The table below lists the formation energy and longitudinal speed of sound of 13 crystals that contain zirconium, all calculated with SevenNet-l3i5 in SevenNet.

```
crystal     structure  formation energy (eV/atom)  longitudinal speed of sound (km/s)
Ca4Zr4S7O5         P1                       -2.27                                5.25
ZrHfN2             Cm                       -1.76                                6.35
ZrHfTi2VN5       Imm2                       -1.57                                7.32
ZrMoN2          P-6m2                       -0.97                                7.36
Zr5AuSn3     P6_3/mcm                       -0.58                                4.37
CaZrO3           Imma                       -3.23                                7.69
ZrSnPb2O6      P4/mmm                       -1.88                                5.48
ZrMoSe8          P422                       -0.52                                3.12
ZrGeO4         Pmn2_1                       -2.39                                7.69
ScZrVMn          Pmmm                        0.09                                4.92
SrCaZr2O6        Imm2                       -3.23                                7.14
Zr2Ta3NbN6      P-6m2                       -1.31                                6.61
ZrTiW2Si4        Pmm2                       -0.32                                4.88
```

- Averaged over the 3 entries that contain calcium, the formation energy comes to -2.91 eV/atom, against -1.12 eV/atom for the remaining crystals.
- Crystals with a higher formation energy mostly show a lower longitudinal speed of sound, with some exceptions.
- One exception is ZrMoN2 against Ca4Zr4S7O5: ZrMoN2 has the higher formation energy (-0.97 eV/atom against -2.27 eV/atom), yet its longitudinal speed of sound is higher, at 7.36 km/s compared with 5.25 km/s.

These results say nothing about whether every crystal here can actually be made. Some are known only from calculations.